The following table holds 19 crystals that contain phosphorus together with their volume per atom and density, all calculated by me with PBE in GPAW.

| crystal | volume per atom (Å³) | density (g/cm³) |
|---|---|---|
| NaPS3 (C2/m) | 25.19 | 2.0 |
| AlPO4 (P2_1) | 16.17 | 2.1 |
| Cs4P3Br3 (Cm) | 53.07 | 2.7 |
| B4P3N (Pmm2) | 10.25 | 3.0 |
| B2PN (Cm) | 8.69 | 3.2 |
| AlInP2 (P3m1) | 23.49 | 3.6 |
| Al2InAsP2 (I-4m2) | 23.47 | 3.6 |
| AlInP2 (P-4m2) | 23.40 | 3.6 |
| Zn3Ge3P4F4 (Imm2) | 19.26 | 3.8 |
| Al2AsP (P4/mmm) | 17.53 | 3.8 |
| Al2In2Sb3P (Pmm2) | 30.21 | 4.7 |
| AlIn5As3P3 (Cm) | 26.76 | 4.8 |
| SrCdP (P-6m2) | 26.02 | 4.9 |
| In2AsP (Pm) | 27.82 | 5.0 |
| In2AsP (R3m) | 27.81 | 5.0 |
| In4As3P (Pmm2) | 28.61 | 5.2 |
| BaCuP (P6_3/mmc) | 23.85 | 5.4 |
| NbVP2 (Imm2) | 14.74 | 5.8 |
| WMo4As3P2 (Cm) | 15.66 | 9.1 |

I find the highest density for WMo4As3P2 (9.1 g/cm³) and the lowest for NaPS3 (2.0 g/cm³). I looked for a connection between the density and the volume per atom but see none that is clear. The density is the mean atomic mass divided by the volume per atom. With the mass in u and the volume in Å³, I multiply by 1.6605 to get g/cm³.